# Band gaps of crystals of three elements

The values of band gaps in this table are calculated, not measured. They come from PBEsol0 runs in PySCF for 12 crystals of three elements. Structures were relaxed beforehand with PBEsol. The mean atomic mass needs no calculation. The formula fixes it.

| crystal | structure | mean atomic mass (u) | band gap (eV) |
|---|---|---|---|
| CsCaH3 | cubic perovskite | 35.20 | 4.75 |
| ZnCdTe2 | P3m1 | 108.25 | 2.04 |
| KAlTe2 | I4/mcm | 80.32 | 2.96 |
| Cd2PCl | P3m1 | 72.81 | 0.00 |
| CsGeI3 | cubic perovskite | 117.25 | 1.52 |
| BaTeS2 | P-42_1m | 82.26 | 2.81 |
| ZnCdSe2 | P3m1 | 83.93 | 2.05 |
| AgAuS | Cmcm | 112.30 | 1.64 |
| CsCaF3 | cubic perovskite | 46.00 | 9.94 |
| SiSnC2 | P3m1 | 42.70 | 3.43 |
| LaBrCl2 | Pm | 72.43 | 5.85 |
| CsPbI3 | cubic perovskite | 144.16 | 2.34 |

- CsCaF3 has the largest band gap in the table, at 9.94 eV. Cd2PCl has the smallest, at 0.00 eV.
- The mean atomic mass tends to fall as the band gap rises. Some crystals do not follow this.
- Compare CsPbI3 with Cd2PCl. The band gap of CsPbI3 is larger, at 2.34 eV versus 0.00 eV. Its mean atomic mass, at 144.16 u versus 72.81 u, is higher all the same.
- Averaged over the 3 crystals that contain cadmium, the band gap is 1.36 eV. Averaged over all others, it is 3.92 eV.